## Elastic constant C12 and elastic constant C44 of crystals that contain zirconium

Below are PBE+D3(BJ) values of elastic constant C12 and elastic constant C44 for 12 crystals that contain zirconium, obtained with VASP 6.6.1.

<table>
<tr><th>crystal</th><th>structure</th><th>C12 (GPa)</th><th>C44 (GPa)</th></tr>
<tr><td>ZrO2</td><td>CdI2 type</td><td>86</td><td>3</td></tr>
<tr><td>ZrS2</td><td>P6_3mc</td><td>28</td><td>8</td></tr>
<tr><td>ZrWS4</td><td>P-6m2</td><td>72</td><td>9</td></tr>
<tr><td>ZrPtS4</td><td>P3m1</td><td>41</td><td>11</td></tr>
<tr><td>ZrSnS4</td><td>P-3m1</td><td>30</td><td>11</td></tr>
<tr><td>ZrHfS4</td><td>P-3m1</td><td>27</td><td>13</td></tr>
<tr><td>ZrS2</td><td>CdI2 type</td><td>27</td><td>13</td></tr>
<tr><td>Zr3SeS5</td><td>P3m1</td><td>26</td><td>13</td></tr>
<tr><td>ZrHfSe3S</td><td>P3m1</td><td>24</td><td>14</td></tr>
<tr><td>Zr3HfP4I4</td><td>P3m1</td><td>21</td><td>14</td></tr>
<tr><td>ZrTiS4</td><td>P-3m1</td><td>28</td><td>16</td></tr>
<tr><td>ZrTiSe4</td><td>P-3m1</td><td>22</td><td>19</td></tr>
</table>

ZrO2 has the highest elastic constant C12 (86 GPa), Zr3HfP4I4 the lowest (21 GPa). Crystals with a higher elastic constant C12 mostly have a lower elastic constant C44.

Compared with Zr3SeS5, ZrTiS4 has a higher elastic constant C12, 28 GPa against 26 GPa, but a higher elastic constant C44, 16 GPa against 13 GPa. ZrPtS4 and ZrS2 (P6_3mc) also deviate, since ZrPtS4 has the higher elastic constant C12 (41 GPa vs. 28 GPa) but the higher elastic constant C44 (11 GPa vs. 8 GPa).